This table summarises the substitution energy, distance to the site's neighbours and change in volume per atom of 16 sulfur-doped crystals that contain nitrogen. Each value comes from a MACE-MPA-0+D3(BJ) calculation run in MACE.

```json
[
  {"crystal": "AlGaIn4N6", "crystal structure": "P3m1", "defect": "S-doped, cell of 36 atoms", "substitution energy (eV)": 0.6, "mean distance to neighbours (Å)": 2.4327, "change in volume (%)": 2.7},
  {"crystal": "GaInN2", "crystal structure": "P3m1", "defect": "S-doped, +1% biaxial strain in the (0001) plane, cell of 36 atoms", "substitution energy (eV)": 0.7, "mean distance to neighbours (Å)": 2.3990, "change in volume (%)": 1.6},
  {"crystal": "Si2GeN4", "crystal structure": "P2_1/m", "defect": "S-doped, cell of 28 atoms", "substitution energy (eV)": 2.5, "mean distance to neighbours (Å)": 2.1419, "change in volume (%)": 3.4},
  {"crystal": "Al2GaN3", "crystal structure": "I4/mmm", "defect": "S-doped, cell of 30 atoms", "substitution energy (eV)": 2.8, "mean distance to neighbours (Å)": 2.2605, "change in volume (%)": 5.2},
  {"crystal": "YSc2N3", "crystal structure": "P2/m", "defect": "S-doped, cell of 24 atoms", "substitution energy (eV)": 0.0, "mean distance to neighbours (Å)": 2.4735, "change in volume (%)": 3.4},
  {"crystal": "YAl3N4", "crystal structure": "P3m1", "defect": "S-doped, cell of 32 atoms", "substitution energy (eV)": 1.1, "mean distance to neighbours (Å)": 2.2701, "change in volume (%)": 3.5},
  {"crystal": "Si3Ge3N8", "crystal structure": "Pm", "defect": "S-doped, cell of 28 atoms", "substitution energy (eV)": 2.3, "mean distance to neighbours (Å)": 2.1212, "change in volume (%)": 3.4},
  {"crystal": "TiSi5N8", "crystal structure": "Pm", "defect": "S-doped, cell of 28 atoms", "substitution energy (eV)": 2.2, "mean distance to neighbours (Å)": 2.1671, "change in volume (%)": 2.9},
  {"crystal": "Si2N2O", "crystal structure": "Cmc2_1", "defect": "S-doped, cell of 30 atoms", "substitution energy (eV)": 3.3, "mean distance to neighbours (Å)": 2.1526, "change in volume (%)": 2.4},
  {"crystal": "GaIn2N3", "crystal structure": "P6_3mc", "defect": "S-doped, cell of 36 atoms", "substitution energy (eV)": 0.5, "mean distance to neighbours (Å)": 2.4380, "change in volume (%)": 2.7},
  {"crystal": "Sc5InN6", "crystal structure": "P2/m", "defect": "S-doped, cell of 24 atoms", "substitution energy (eV)": 0.9, "mean distance to neighbours (Å)": 2.4123, "change in volume (%)": 4.1},
  {"crystal": "YScAl2N4", "crystal structure": "R-3m", "defect": "S-doped, cell of 32 atoms", "substitution energy (eV)": 1.6, "mean distance to neighbours (Å)": 2.4032, "change in volume (%)": 3.4},
  {"crystal": "Sc3AlN4", "crystal structure": "I4/mmm", "defect": "S-doped, cell of 32 atoms", "substitution energy (eV)": 1.3, "mean distance to neighbours (Å)": 2.3702, "change in volume (%)": 3.9},
  {"crystal": "Al3B5N8", "crystal structure": "Cm", "defect": "S-doped, cell of 32 atoms", "substitution energy (eV)": 4.8, "mean distance to neighbours (Å)": 1.9243, "change in volume (%)": 7.7},
  {"crystal": "SiGe5N8", "crystal structure": "Pm", "defect": "S-doped, cell of 28 atoms", "substitution energy (eV)": 1.7, "mean distance to neighbours (Å)": 2.1934, "change in volume (%)": 3.9},
  {"crystal": "ZrCdN2", "crystal structure": "R-3m", "defect": "S-doped, cell of 28 atoms", "substitution energy (eV)": -0.5, "mean distance to neighbours (Å)": 2.6160, "change in volume (%)": 3.3}
]
```

Of the crystals listed, S-doped ZrCdN2 has the largest distance to the site's neighbours (2.6160 Å) and S-doped Al3B5N8 the smallest (1.9243 Å). Crystals with a higher substitution energy generally have a smaller distance to the site's neighbours, although the trend is not without exceptions. S-doped Al2GaN3 and S-doped Si3Ge3N8 go against this tendency. S-doped Al2GaN3 has the higher substitution energy (2.8 eV against 2.3 eV), yet its distance to the site's neighbours is larger (2.2605 Å against 2.1212 Å). For the 5 entries that contain silicon, the mean distance to the site's neighbours comes to 2.1552 Å. For all other entries it is 2.3636 Å. The energies below are for neutral defects, taking the pure elements as the source and sink of the exchanged atoms.